Mean nearest-neighbour distance and density for a set of crystals of two elements

We consider here 11 crystals of two elements, whose mean nearest-neighbour distance and density were computed with MACE-MPA-0 in MACE and are listed in the table that follows.

| crystal | structure | mean nearest-neighbour distance (Å) | density (g/cm³) |
|---|---|---|---|
| PtB | NiAs type | 2.0948 | 15.7 |
| Pt7Si4 | Imm2 | 2.4574 | 14.9 |
| NbFe | CsCl type | 2.6613 | 8.5 |
| PbTe | NiAs type | 3.2971 | 7.8 |
| ZrSe | NiAs type | 2.7544 | 7.0 |
| V3Ga | Cmmm | 2.5893 | 6.8 |
| Ag2S | P4_32_12 | 2.5679 | 6.5 |
| SiGe5 | I-4m2 | 2.4449 | 4.8 |
| CaAg | Cmcm | 3.0587 | 4.5 |
| BaSi2 | P4_132 | 2.7606 | 4.2 |
| Ga2S3 | Imm2 | 2.2764 | 3.4 |

The extremes of density are found in PtB (15.7 g/cm³) and Ga2S3 (3.4 g/cm³). Within this table, the mean nearest-neighbour distance and the density show no clear relation to one another. Pt7Si4 and SiGe5 have almost the same mean nearest-neighbour distance (2.4574 Å and 2.4449 Å), but clearly different densities: 14.9 g/cm³ and 4.8 g/cm³.